For 8 films with (11-20) faces that contain arsenic I computed the work function and density of states near the Fermi level with PBE in GPAW. The table gives the results. The crystal structures had been relaxed with PBEsol before these calculations.

| crystal | crystal structure | film | work function (eV) | DOS within 0.2 eV of the Fermi level (states/eV per atom) |
|---|---|---|---|---|
| Fe2AsI(11-20) | P-6m2 | 7.5 Å | 4.176 | 0.973 |
| In6Sb4As5P5(11-20) | – | 10 Å, Sb at the surface | 4.625 | 0.666 |
| CoCuSbAs(11-20) | P3m1 | 3.8 Å | 4.299 | 0.660 |
| In2AsP(11-20) | – | 10 Å, In at the surface | 4.500 | 0.545 |
| CdGeAsP(11-20) | R3m | 6.1 Å | 4.948 | 0.505 |
| TaAs(11-20) | WC type | 11.8 Å | 4.252 | 0.379 |
| LiSn2As2(11-20) | – | 8 Å, Sn at the surface | 3.898 | 0.276 |
| LiGaSnAs2(11-20) | – | 8 Å, Ga at the surface | 4.362 | 0.265 |

I find no clear link between the work function and the density of states near the Fermi level in this set.